## Calculated minimum direct gaps for crystals of three elements

Calculations with vdW-DF-cx in VASP 6.6.1 gave the minimum direct gaps listed here. The table holds 12 crystals of three elements. The structures used here come from an earlier relaxation with PBE+D3(BJ). Mean atomic mass comes from the formula alone. No calculation is needed.

| crystal | structure | mean atomic mass (u) | minimum direct gap (eV) |
|---|---|---|---|
| W3MoSe8 | Pmm2 | 107 | 1.0 |
| W2Se3S | P3m1 | 106 | 1.3 |
| WMoSe4 | P-6m2 | 99 | 1.3 |
| WSeS | P6_3mc | 98 | 1.7 |
| W4Se3S5 | P3m1 | 94 | 1.0 |
| ZrHf2S6 | C2/m | 71 | 1.0 |
| HfTiCl8 | P2 | 51 | 2.4 |
| TiSnS4 | P-3m1 | 49 | 0.5 |
| K5PH2 | P4/mmm | 29 | 0.6 |
| B4PN3 | Pmm2 | 15 | 1.2 |
| AlB3N4 | Imm2 | 14 | 2.8 |
| Li5PH2 | P4/mmm | 8 | 0.6 |

The minimum direct gap ranges from 0.5 eV for TiSnS4 to 2.8 eV for AlB3N4. Mean atomic mass does not tell us much about minimum direct gap here. There is no clear pattern. Consider the 3 crystals that contain phosphorus. On average their minimum direct gap is 0.8 eV. The remaining crystals average 1.4 eV.